# Crystals that contain silicon: elastic constant C11 and shear modulus

For 10 crystals that contain silicon I ran MACE-MPA-0 calculations in MACE. The table shows the resulting elastic constant C11 and shear modulus.

| crystal | C11 (GPa) | shear modulus (GPa) |
|---|---|---|
| LaTiSi (I4_1md) | 83 | 23.26 |
| NbSi4Ge4C (R3m) | 90 | 19.50 |
| Si7Ge8Sn (F-43m) | 106 | 37.02 |
| CoNiRuSi6 (P3m1) | 210 | 33.63 |
| Ni4Si3Sn (R3) | 211 | 25.34 |
| MgScPtSi (P6_3mc) | 214 | 52.59 |
| Fe2Co4SiSb (R-3m) | 338 | 64.19 |
| Ta6SiGe (Pm-3) | 405 | 102.49 |
| MoSi2 (I4/mmm) | 490 | 174.53 |
| TaW3Si8 (I4/mmm) | 562 | 184.68 |

The shear modulus and the elastic constant C11 follow each other fairly well: a higher shear modulus mostly means a higher elastic constant C11, with some exceptions. I'd point to Si7Ge8Sn and Ni4Si3Sn as one exception. The shear modulus is 37.02 GPa for Si7Ge8Sn and 25.34 GPa for Ni4Si3Sn, while the elastic constant C11 is 106 GPa for Si7Ge8Sn and 211 GPa for Ni4Si3Sn, so the elastic constant C11 of Si7Ge8Sn is lower despite its higher shear modulus. I get the highest elastic constant C11 for TaW3Si8, 562 GPa, and the lowest elastic constant C11 for LaTiSi, 83 GPa.